The shear modulus, longitudinal speed of sound and volume per atom of crystals of two elements

The table below lists the shear modulus, longitudinal speed of sound and volume per atom of 7 crystals of two elements, all calculated with MACE-MPA-0 in MACE.

```
crystal    structure  shear modulus (GPa)  longitudinal speed of sound (km/s)  volume per atom (Å³)
MgSe     zinc blende                   19                                 4.9                 27.09
LiCd3     Cu3Au type                   15                                 2.9                 20.64
SiGe       NiAs type                   22                                 4.8                 18.38
Nb5W            P2/m                   26                                 4.8                 17.85
Nb3Al5          Pmmm                   69                                 6.9                 16.40
FePd3         I4/mmm                   66                                 4.9                 14.74
FePd         WC type                   60                                 5.1                 14.11
```

There is a general tendency in the table for a higher shear modulus to go along with a higher longitudinal speed of sound. One exception is Nb5W. Its shear modulus of 26 GPa is higher than the 19 GPa of MgSe, but its longitudinal speed of sound, at 4.8 km/s, is lower than that of MgSe, at 4.9 km/s.